## Results for crystals that contain lutetium: longitudinal speed of sound, mean nearest-neighbour distance and elastic constant C11

The longitudinal speed of sound, mean nearest-neighbour distance and elastic constant C11 of 13 crystals that contain lutetium were computed with UPET 0.3.1, using PET-OMAD-S, and are shown in the following table.

| crystal | structure | longitudinal speed of sound (km/s) | mean nearest-neighbour distance (Å) | C11 (GPa) |
|---|---|---|---|---|
| Lu2Pt2BiSb | R3m | 3.59 | 2.7968 | 165 |
| LuTl3 | Cu3Au type | 2.11 | 3.2954 | 49 |
| LuMgAlC2 | P-4m2 | 6.41 | 2.2213 | 227 |
| Lu3InP | Pm-3m | 3.73 | 2.7391 | 182 |
| LuBi2ClO4 | P4/mmm | 3.90 | 2.3724 | 175 |
| LuAl2InAs4 | P4/mmm | 4.16 | 2.7238 | 118 |
| LuPd3 | Cu3Au type | 4.45 | 2.8448 | 210 |
| LuAu | CsCl type | 3.12 | 3.0213 | 138 |
| LuYBiAs | R3m | 3.37 | 2.9108 | 91 |
| LuBi2BrO4 | P4/mmm | 3.95 | 2.3864 | 186 |
| LuInCu2 | Heusler | 3.75 | 2.8027 | 127 |
| LuInN2 | P3m1 | 4.49 | 2.1639 | 173 |
| LuBO3 | R-3c | 4.76 | 1.5559 | 184 |

The mean nearest-neighbour distance ranges from 1.5559 Å for LuBO3 to 3.2954 Å for LuTl3. Crystals with a higher longitudinal speed of sound mostly have a smaller mean nearest-neighbour distance. One exception is LuPd3. Its longitudinal speed of sound is higher than that of Lu3InP (4.45 km/s against 3.73 km/s), and still its mean nearest-neighbour distance, at 2.8448 Å, is larger than that of Lu3InP, at 2.7391 Å.